VASP was used with r2SCAN+D3(BJ) to calculate the formation energy and density of 9 crystals that contain magnesium. The table gives the results.

```
crystal         structure  formation energy (eV/atom)  density (g/cm³)
MgAu2F12            P-4m2                     -1.4295            4.762
MgPbP2              I-42d                     -0.1986            4.689
Mg4I5Br3               Cm                     -1.6205            4.244
Mg3HgSe2S2           Cmm2                     -1.2341            4.160
Mg3Bi2S2Cl8          C2/m                     -1.4063            3.828
MgTiO3               P4mm                     -3.0429            3.271
Mg2SbS2          P6_3/mmc                     -0.6723            3.253
Li2MgCdF6          P4/mmm                     -2.8115            3.098
Mg2Si        antifluorite                     -0.2046            2.049
```

In density, MgAu2F12 leads the table with 4.762 g/cm³. Mg2Si comes last with 2.049 g/cm³. Sorting by the formation energy does not sort the density in any clear way.